# Work function and surface energy for a set of films with (11-20) faces that contain aluminium

Listed here are 7 films with (11-20) faces that contain aluminium together with their work function and surface energy, each calculated with PBEsol in GPAW.

| crystal | crystal structure | film | work function (eV) | surface energy (J/m²) |
|---|---|---|---|---|
| AlGaAu(11-20) | R-3m | 6.4 Å | 4.6 | 1.1 |
| AlAgAu(11-20) | R3m | 5.9 Å | 4.4 | 1.1 |
| AlNiCu(11-20) | P3m1 | 5.3 Å | 4.3 | 1.7 |
| TiAl(11-20) | WC type | 4.3 Å | 3.8 | 1.7 |
| Al3CoCu(11-20) | P3m1 | 4.0 Å | 4.6 | 1.8 |
| Al2GaCo2(11-20) | P3m1 | 6.0 Å | 4.8 | 1.9 |
| Ti4AlCdC2(11-20) | P-6m2 | 6.1 Å | 3.4 | 2.4 |

Of the crystals in the table, Al2GaCo2(11-20) has the largest work function (4.8 eV) and Ti4AlCdC2(11-20) the smallest (3.4 eV). For these crystals, knowing the work function gives little indication of the surface energy.